## Films with (11-20) faces: density of states near the Fermi level and work function

This table summarizes density of states near the Fermi level and work function of 9 films with (11-20) faces, as computed at the r2SCAN+rVV10 level with VASP. Before the present calculations, each structure was relaxed with PBEsol.

| crystal | crystal structure | film | DOS within 0.2 eV of the Fermi level (states/eV per atom) | work function (eV) |
|---|---|---|---|---|
| TiMoC(11-20) | P3m1 | 7.5 Å | 0.724 | 3.621 |
| Al2NiAg(11-20) | R-3m | 5.6 Å | 0.528 | 4.348 |
| RuMoN2(11-20) | P6_3/mmc | 7.1 Å | 0.523 | 4.673 |
| NbN(11-20) | WC type | 7.3 Å | 0.514 | 4.219 |
| AlAgAu(11-20) | R3m | 4.4 Å | 0.488 | 4.724 |
| ZrTi2WC4(11-20) | R-3m | 4.7 Å | 0.470 | 4.004 |
| WMoN2(11-20) | P-6m2 | 8.5 Å | 0.437 | 4.498 |
| CoPtO2(11-20) | R-3m | 7.0 Å | 0.393 | 4.573 |
| TaSnS2(11-20) | P6_3/mmc | 8.2 Å | 0.344 | 4.172 |

- Densities of states near the Fermi level range from 0.344 states/eV per atom for TaSnS2(11-20) to 0.724 states/eV per atom for TiMoC(11-20).
- In this set, work function and density of states near the Fermi level appear unrelated.
- On average, density of states near the Fermi level is 0.561 states/eV per atom for the 3 crystals that contain molybdenum and 0.456 states/eV per atom for the rest.